**Sheets that contain germanium, minimum direct gap and layer spacing**

Here are calculated minimum direct gap and layer spacing for 10 sheets that contain germanium. The calculations were done with r2SCAN+rVV10 in VASP.

```
crystal,form,minimum direct gap (eV),layer spacing (Å)
GeI2,3 layers,2.375,6.91
GeSnS3,2 layers,1.881,7.10
GeO,2 layers,1.840,4.35
GeH,2 layers,1.462,5.02
GeS,4 layers,1.423,5.28
GeSnSeS,2 layers,1.368,11.17
Sc2Ge2S5,2 layers,1.075,15.18
Ge2Sb2S5,"turned 180°, S over S",0.748,16.39
Ge2BiSbSe5,"parallel, Se over Sb",0.604,16.50
Ge2Sb2Se5,2 layers,0.428,16.19
```

- On the whole, minimum direct gap falls as layer spacing rises in this table, with some exceptions.
- GeI2 does not fit the trend. Compared with GeO, its layer spacing is larger (6.91 Å against 4.35 Å), while its minimum direct gap is larger (2.375 eV against 1.840 eV).
- Mean minimum direct gap: 0.593 eV for the 3 crystals that contain antimony, 1.632 eV for all others.
- The largest minimum direct gap in the table belongs to GeI2 (2.375 eV), the smallest to Ge2Sb2Se5 (0.428 eV).